For 8 crystals of three elements, the mean nearest-neighbour distance, formation energy and Fermi velocity were calculated with r2SCAN, using the unnamed plane-wave code. The results are gathered in the table below. Unlike the other columns, the mean atomic mass does not come from the calculations but from the formula of each crystal.

<table>
<tr><th>crystal</th><th>structure</th><th>mean nearest-neighbour distance (Å)</th><th>formation energy (eV/atom)</th><th>mean Fermi velocity (×10⁵ m/s)</th><th>mean atomic mass (u)</th></tr>
<tr><td>Mg2ZnAg</td><td>Heusler</td><td>2.843</td><td>−0.135</td><td>13.265</td><td>55</td></tr>
<tr><td>Zn2CuPd</td><td>P4/mmm</td><td>2.561</td><td>−0.330</td><td>9.107</td><td>75</td></tr>
<tr><td>Li2MgSb</td><td>P4/mmm</td><td>2.999</td><td>−0.485</td><td>8.702</td><td>40</td></tr>
<tr><td>TiAlCu2</td><td>Heusler</td><td>2.590</td><td>−0.343</td><td>5.392</td><td>50</td></tr>
<tr><td>HfMoN2</td><td>P4/mmm</td><td>2.208</td><td>−1.034</td><td>4.919</td><td>76</td></tr>
<tr><td>CoNiAs2</td><td>P-3m1</td><td>2.397</td><td>−0.236</td><td>4.627</td><td>67</td></tr>
<tr><td>InAuTe2</td><td>R3m</td><td>2.750</td><td>−0.269</td><td>4.109</td><td>142</td></tr>
<tr><td>TiTaCu2</td><td>Heusler</td><td>2.662</td><td>0.090</td><td>2.128</td><td>89</td></tr>
</table>

Of all the crystals listed, Mg2ZnAg has the highest Fermi velocity, at 13.265 ×10⁵ m/s. The lowest Fermi velocity belongs to TiTaCu2, at 2.128 ×10⁵ m/s. There is a tendency in the table for the Fermi velocity to be lower where the mean atomic mass is higher. We should not read too much into this tendency. For Mg2ZnAg the mean atomic mass is 55 u and for Li2MgSb it is 40 u, so Mg2ZnAg has the higher mean atomic mass. Its Fermi velocity, however, is higher, at 13.265 ×10⁵ m/s against 8.702 ×10⁵ m/s.